Maximum atomic spin moment and maximum gap near the Fermi level across point defects in crystals that contain nitrogen

For 7 point defects in crystals that contain nitrogen we have calculated the maximum atomic spin moment and maximum gap near the Fermi level with r2SCAN+D4, using VASP, and the results are collected in the following table. All crystal structures had first been relaxed with PBE, and the calculations were then carried out on those structures.

| crystal | crystal structure | defect | max. spin moment of an atom (μB) | max. gap near the Fermi level (eV) |
|---|---|---|---|---|
| Ga5InN6 | Pm | Ga vacancy (site 2 of 5), cell of 23 atoms | 0.5 | 0.384 |
| Al3Ga2InN6 | P3m1 | Al interstitial, cell of 49 atoms | 0.1 | 0.587 |
| Li3N | P6/mmm | C-doped, +1% biaxial strain in the (0001) plane, cell of 32 atoms | 0.4 | 0.759 |
| Ga3AlN4 | P-43m | Al vacancy, cell of 31 atoms | 0.5 | 1.329 |
| SiC2N4 | Pn-3m | Al-doped, cell of 28 atoms | 0.2 | 3.405 |
| Si3N4 | P31c | S-doped, cell of 28 atoms | 0.1 | 3.568 |
| Si2N2O | Cmc2_1 | Si vacancy, cell of 29 atoms | 0.6 | 3.935 |

The maximum gap near the Fermi level ranges from 0.384 eV for the Ga vacancy in Ga5InN6 up to 3.935 eV for the Si vacancy in Si2N2O. In this table, the maximum atomic spin moment and the maximum gap near the Fermi level show no clear relation to each other. For the 3 crystals that contain silicon, the mean maximum gap near the Fermi level is 3.636 eV, and for all the others it is 0.765 eV.